Density of states near the Fermi level and maximum atomic spin moment of films that contain nickel

This entry recorded the density of states near the Fermi level and maximum atomic spin moment of 18 films that contain nickel. All values were calculated at the PBEsol level with FLEUR.

```
crystal          crystal structure                     film  DOS within 0.2 eV of the Fermi level (states/eV per atom)  max. spin moment of an atom (μB)
GaNi6Si(111)                     –   8 Å, Si at the surface                                                       1.05                              0.21
GaNi3(111)                       –   8 Å, Ga at the surface                                                       1.01                              0.30
NiCu(001)                        –   8 Å, Cu at the surface                                                       1.23                              0.34
Ni3Cu2Ag(11-20)                  –   7 Å, Ag at the surface                                                       1.07                              0.52
Ni2Cu(0001)                      –  12 Å, Cu at the surface                                                       1.41                              0.66
Ni2Au(0001)                      –  12 Å, Au at the surface                                                       1.43                              0.67
Ni3Cu2Pt(11-20)                  –   7 Å, Pt at the surface                                                       1.30                              0.74
Ni6AuPd(110)                     –   8 Å, Au at the surface                                                       1.64                              0.78
NiPt(11-20)                   R-3m                    9.4 Å                                                       1.58                              0.92
CoNi2Cu2Ir(100)                  –  12 Å, Ir at the surface                                                       1.01                              1.70
CoNi2(0001)                      –  12 Å, Co at the surface                                                       1.45                              1.79
CoNiPt(0001)                     –  12 Å, Pt at the surface                                                       1.13                              1.82
Co3Ni2Pt(001)                    –  10 Å, Co at the surface                                                       1.28                              1.96
CoNiPt2(110)                  Pmmm                    6.4 Å                                                       1.30                              2.04
Fe3Ni5Ru2(101)                   –  10 Å, Ru at the surface                                                       1.22                              2.58
FeCoNi2(110)                  Pmmm                    6.0 Å                                                       0.94                              2.79
FeNi(110)                   P4/mmm                   14.0 Å                                                       0.84                              2.91
MnNi3(111)              Cu3Au type                    4.0 Å                                                       1.23                              3.50
```

The maximum atomic spin moment of a crystal here gave no useful indication of its density of states near the Fermi level. No crystal in the table exceeded MnNi3(111) in maximum atomic spin moment, which came to 3.50 μB, and none fell below GaNi6Si(111), at 0.21 μB.